Data for films with (100) faces: electron affinity and band gap

Listed below are 9 films with (100) faces with their electron affinity and band gap. All values were computed with PBE using CP2K. Before the calculations reported here, each structure was relaxed using r2SCAN.

```
crystal         crystal structure    film  electron affinity (eV)  band gap (eV)
Ag3PS4(100)                Pmn2_1   3.8 Å                   3.668          1.586
YSc2In3N6(100)               C2/m  13.9 Å                   2.979          1.346
Sc2GaN3(100)               Cmc2_1  16.1 Å                   1.744          1.172
SnO2(100)                  rutile   9.7 Å                   6.620          1.519
AlGa2As3(100)                Imm2   6.0 Å                   4.811          0.327
AlIn2As3(100)               I-4m2   8.4 Å                   3.915          1.078
Al2BAsP2(100)                Imm2   9.2 Å                   4.544          0.915
TiSiO4(100)                  C2/m  13.3 Å                   4.392          1.409
GaIn3Te4(100)               I-42m   4.1 Å                   4.283          0.658
```

Within this set, the electron affinity gives no useful indication of the band gap. Extremes of electron affinity: maximum 6.620 eV (SnO2(100)), minimum 1.744 eV (Sc2GaN3(100)).